In this example, VASP and rev-vdW-DF2 were used to calculate the formation energy and mean nearest-neighbour distance for 15 crystals that contain tungsten, and the results are collected in the table below. Only the mean atomic mass is not calculated here. It is simply derived from the formula of each crystal.

| crystal | structure | mean atomic mass (u) | formation energy (eV/atom) | mean nearest-neighbour distance (Å) |
|---|---|---|---|---|
| W2MoSnS8 | P-6m2 | 69.9 | −0.715 | 2.460 |
| TaWO4 | P-6m2 | 71.5 | −2.243 | 2.066 |
| PdWSeS3 | P3m1 | 77.6 | −0.409 | 2.433 |
| NbWSe2S2 | Pm | 83.1 | −0.880 | 2.485 |
| TiWSe4 | P-6m2 | 91.3 | −0.774 | 2.555 |
| NbWTe2S2 | Cm | 99.3 | −0.632 | 2.538 |
| W3MoTe3SeS4 | Pm | 103.1 | −0.580 | 2.506 |
| W4Se7S | Cm | 110.0 | −0.600 | 2.501 |
| W4TeSe5S2 | P3m1 | 110.2 | −0.565 | 2.532 |
| WAsBr | P-6m2 | 112.9 | 0.152 | 2.639 |
| ReWTe2S2 | Pmn2_1 | 114.9 | −0.323 | 2.515 |
| HfWTe3S | P-3m1 | 129.5 | −0.571 | 2.699 |
| WMoTe4 | Pmma | 131.7 | −0.156 | 2.733 |
| Re3WTe6Se2 | P3m1 | 138.8 | 0.092 | 2.655 |
| PtWTe4 | Cm | 148.2 | −0.079 | 2.687 |

The largest mean nearest-neighbour distance belongs to WMoTe4, at 2.733 Å. At the other end sits TaWO4, whose mean nearest-neighbour distance of 2.066 Å is the smallest in the table. One trend stands out: when the mean nearest-neighbour distance is larger, the mean atomic mass is in most cases higher too. Exceptions do occur, such as TiWSe4 compared with W4Se7S. With 2.555 Å against 2.501 Å, TiWSe4 has the larger mean nearest-neighbour distance, but its mean atomic mass (91.3 u) is lower than that of W4Se7S (110.0 u).